Below are the densities of states near the Fermi level of 8 crystals that contain tantalum. We calculated them with PBE, using Quantum ESPRESSO 7.5. The calculations used structures already relaxed with a different method, PBEsol. The mean atomic mass is not a calculated result. It follows directly from the formula.

| crystal | structure | mean atomic mass (u) | DOS within 0.2 eV of the Fermi level (states/eV per atom) |
|---|---|---|---|
| Ta5Al2C3 | R-3m | 99.47 | 0.20 |
| Ta2WCN2 | P-6m2 | 97.63 | 0.27 |
| TaW4 | C2/m | 183.26 | 0.38 |
| TaVCN | R3m | 64.48 | 0.43 |
| TaW2MoN4 | P3m1 | 87.58 | 0.32 |
| TaVC2 | R-3m | 63.98 | 0.40 |
| Li2Ta2Te3O3 | R3 | 80.66 | 0.43 |
| TaCrCN | P3m1 | 64.74 | 0.48 |

Compare the density of states near the Fermi level with the mean atomic mass. In most cases the crystal whose density of states near the Fermi level is higher has the lower mean atomic mass. TaW4 and Ta2WCN2 break the pattern. With 0.38 states/eV per atom against 0.27 states/eV per atom, TaW4 has the higher density of states near the Fermi level. Its mean atomic mass of 183.26 u is higher than the 97.63 u of Ta2WCN2. The density of states near the Fermi level ranges from 0.20 states/eV per atom for Ta5Al2C3 to 0.48 states/eV per atom for TaCrCN.